Data for films that contain tungsten: mean nearest-neighbour distance, density of states near the Fermi level and work function

Listed below are the mean nearest-neighbour distance, density of states near the Fermi level and work function of 10 films that contain tungsten. All values were obtained from calculations with PBE in CP2K.

```
crystal	crystal structure	film	mean nearest-neighbour distance (Å)	DOS within 0.2 eV of the Fermi level (states/eV per atom)	work function (eV)
TiRu2W(110)	P4/mmm	10.4 Å	2.610	0.989	4.6
NbW2(001)	I4/mmm	14.5 Å	2.719	1.179	4.0
NiW2(110)	I4/mmm	9.0 Å	2.594	1.756	4.9
WMoN(110)	I4_1md	7.5 Å	2.020	0.621	4.3
W2Si2GeC(110)	–	9 Å, C at the surface	2.200	0.541	4.4
WSiAs(001)	–	8 Å, As at the surface	2.642	0.719	4.7
Nb2ReW3(100)	–	10 Å, Re at the surface	2.673	1.240	4.2
NbWO2(110)	–	8 Å, W at the surface	2.082	0.489	4.4
TiW2Si2Ge(001)	–	12 Å, Ti at the surface	2.624	0.710	3.0
NbWO4(010)	–	11 Å, O at the surface	1.966	0.479	4.5
```

For most entries, a higher density of states near the Fermi level is accompanied by a larger mean nearest-neighbour distance. NiW2(110) and WSiAs(001) run against this tendency. Although NiW2(110) has the higher density of states near the Fermi level (1.756 states/eV per atom, compared with 0.719 states/eV per atom for WSiAs(001)), its mean nearest-neighbour distance of 2.594 Å is smaller than the 2.642 Å of WSiAs(001). In this set, the density of states near the Fermi level is highest for NiW2(110) and lowest for NbWO4(010), with values of 1.756 states/eV per atom and 0.479 states/eV per atom.